This table contains 9 crystals that contain scandium with their volume per atom and density, calculated with PET-OMAD-S in UPET 0.3.1. Mean atomic masses are obtained from the formulas and are independent of the calculations.

```
crystal,structure,volume per atom (Å³),density (g/cm³),mean atomic mass (u)
Sc2SO2,P6_3/mmc,13.248,3.9,30.8
Sc2O3,R-3c,11.511,4.0,27.6
Sc3InN4,Pmm2,13.505,4.7,38.2
YSc2AlN4,P1,11.381,4.8,32.7
MgScZr6Si8,C2,17.327,5.0,52.6
ScInN2,R3m,14.819,5.3,46.9
ScTaAlAs,Pmmn,18.762,7.3,82.0
ScInCu2W4O16,C2,11.386,7.8,53.3
Sc2GaPt8Sb,R3m,17.387,14.7,153.5
```

The largest value of volume per atom belongs to ScTaAlAs (18.762 Å³), the smallest to YSc2AlN4 (11.381 Å³). In most cases, the larger the volume per atom, the higher the mean atomic mass. The tendency does not hold for Sc3InN4 compared with ScInCu2W4O16. Although Sc3InN4 has the larger volume per atom (13.505 Å³, against 11.386 Å³ for ScInCu2W4O16), its mean atomic mass of 38.2 u is lower than the 53.3 u of ScInCu2W4O16. Likewise, Sc2O3 (volume per atom 11.511 Å³, mean atomic mass 27.6 u) and YSc2AlN4 (volume per atom 11.381 Å³, mean atomic mass 32.7 u) do not follow the tendency: Sc2O3 has the larger volume per atom, but its mean atomic mass is lower. For the 3 entries that contain oxygen, the mean volume per atom is 12.048 Å³. It is 15.530 Å³ for all other entries.

Some of these crystals exist only on paper. Calculations of this kind cannot show which of them can be made.